Listed below are 17 crystals of space group R3m that contain arsenic with their volume per atom and bulk modulus. All values were computed with MACE-MPA-0 using MACE.

```
crystal      volume per atom (Å³)  bulk modulus (GPa)
RbLuAsI                      34.5               16.03
In5Sb3AsP                    32.8               45.13
Ga2In2Sb3As                  31.3               45.59
Al3In2Sb4As                  30.9               46.97
GaInSbAs                     30.2               47.57
In2AsP                       28.1               60.45
Ga2In5As7                    28.1               52.60
In8As4P3N                    26.4               60.08
Al4GaSb2As3                  25.8               60.59
ZnSnAsP                      24.9               49.71
Ga4InAs5                     24.9               57.57
Ga2AsP                       22.2               74.54
In3B2As3P2                   22.0               69.38
Al2AsP                       21.9               90.95
Ga5AsP3N                     19.5               79.01
Al2B3As5                     17.6               75.41
InAsO3                       16.1               77.80
```

At the two ends of the range in bulk modulus stand Al2AsP, with 90.95 GPa, and RbLuAsI, with 16.03 GPa. Where the bulk modulus is higher, the volume per atom is mostly smaller. In2AsP and ZnSnAsP depart from this. In2AsP has the higher bulk modulus (60.45 GPa against 49.71 GPa), yet its volume per atom is larger (28.1 Å³ against 24.9 Å³). The same holds for Al2AsP relative to Al2B3As5. At 90.95 GPa, its bulk modulus is higher than the 75.41 GPa of Al2B3As5, yet its volume per atom, 21.9 Å³, is larger than the 17.6 Å³ of Al2B3As5.